## Table of work function, mean nearest-neighbour distance and density of states near the Fermi level for single layers

PBE+D3(BJ) calculations in GPAW 26.7.0 supplied the work function, mean nearest-neighbour distance and density of states near the Fermi level of the 14 single layers in the following table.

| crystal | work function (eV) | mean nearest-neighbour distance (Å) | DOS within 0.2 eV of the Fermi level (states/eV per atom) |
|---|---|---|---|
| ZrHfAs2Br2 | 4.86 | 2.678 | 0.221 |
| AuSe | 4.92 | 2.478 | 0.160 |
| Ge2P2Te | 4.92 | 2.430 | 0.388 |
| WMo3Te7Se | 4.38 | 2.704 | 0.286 |
| ZrHfNbS6 | 5.43 | 2.506 | 0.351 |
| Al2GeI2 | 4.49 | 2.743 | 0.212 |
| Nb2NiS5 | 5.58 | 2.338 | 0.227 |
| TaNbPdSe6 | 5.17 | 2.533 | 0.181 |
| PtTe | 4.60 | 2.600 | 0.585 |
| Ge | 4.69 | 2.368 | 0.174 |
| ZrHf2Te3Se3 | 4.87 | 2.738 | 0.184 |
| LiTa2S4 | 5.78 | 2.474 | 0.362 |
| VWS4 | 5.84 | 2.366 | 0.526 |
| ReMoSe4 | 4.32 | 2.515 | 0.429 |

PtTe shows the highest density of states near the Fermi level in the table (0.585 states/eV per atom), AuSe the lowest (0.160 states/eV per atom). Between mean nearest-neighbour distance and density of states near the Fermi level the table reveals no consistent trend. Similar values of mean nearest-neighbour distance need not imply similar values of density of states near the Fermi level: AuSe and LiTa2S4 have 2.478 Å and 2.474 Å, but 0.160 states/eV per atom and 0.362 states/eV per atom.